## Bulk modulus and volume per atom across crystals with the Heusler structure

Here we have 9 crystals with the Heusler structure, and for each one the bulk modulus and volume per atom were calculated with EAM, using LAMMPS 22 Jul 2025.

```
crystal	bulk modulus (GPa)	volume per atom (Å³)
TiTaMo2	204	16.500
TaWMo2	254	16.268
Ta2CoW	168	15.960
TiCu2Ag	109	14.910
TiTaCu2	140	14.452
TiTaFe2	167	13.794
AlNi2W	151	13.711
TaFe2W	226	13.683
FeNi2Pt	206	11.511
```

TiTaMo2 comes out with the largest volume per atom in the table, 16.500 Å³, while FeNi2Pt has the smallest, 11.511 Å³. Knowing the volume per atom of a crystal here doesn't tell you much about its bulk modulus, since the two aren't related in any obvious way. AlNi2W and TaFe2W have nearly the same volume per atom, 13.711 Å³ and 13.683 Å³, yet their bulk moduli are clearly apart, at 151 GPa and 226 GPa. Averaged over the 3 crystals that contain iron, the volume per atom is 12.996 Å³. For the remaining ones it is 15.300 Å³.